**Calculated maximum shift of a host atom, maximum gap near the Fermi level and defect formation energy for selenium vacancies**

The values in the following table, the maximum shift of a host atom, maximum gap near the Fermi level and defect formation energy of 8 selenium vacancies, were obtained from rev-vdW-DF2 calculations in VASP 6.6.1.

```
crystal    crystal structure                                                                                 defect  max. shift of a host atom (Å)  max. gap near the Fermi level (eV)  defect formation energy (eV)
WMo3Se8                 Pmm2                                             Se vacancy (site 1 of 4), cell of 23 atoms                           0.05                                0.27                         3.041
ZrSeS                   P3m1                                                           Se vacancy, cell of 26 atoms                           0.30                                0.84                         2.965
WMoTe2Se2               P3m1  Se vacancy (next to 3 W), +2.25% biaxial strain in the (0001) plane, cell of 23 atoms                           0.13                                0.41                         3.542
Mo4Se7S                 P3m1                                             Se vacancy (site 1 of 7), cell of 35 atoms                           0.05                                0.33                         2.889
WTeSe                   P3m1                                             Se vacancy (site 4 of 4), cell of 35 atoms                           0.15                                0.33                         3.351
Ge3SnSe4                  Pm                                             Se vacancy (site 4 of 4), cell of 31 atoms                           0.49                                0.48                         2.229
CdPbSeS                  R3m                                                           Se vacancy, cell of 27 atoms                           0.24                                0.52                         2.185
W2Se3S                Pmn2_1                                             Se vacancy (site 2 of 3), cell of 23 atoms                           0.14                                0.63                         2.893
```

The largest maximum gap near the Fermi level belongs to the Se vacancy in ZrSeS (0.84 eV) and the smallest to the Se vacancy in WMo3Se8 (0.27 eV). Crystals with a larger maximum gap near the Fermi level tend to have a larger maximum shift of a host atom as well.

One exception is the Se vacancy in W2Se3S, which has a larger maximum gap near the Fermi level than the Se vacancy in Ge3SnSe4 (0.63 eV against 0.48 eV) but a smaller maximum shift of a host atom (0.14 Å against 0.49 Å). Among the crystals, 3 contain molybdenum. Their maximum gap near the Fermi level averages 0.34 eV, while that of the others averages 0.56 eV.

The defect energies are for neutral defects, with atoms exchanged with the pure elements.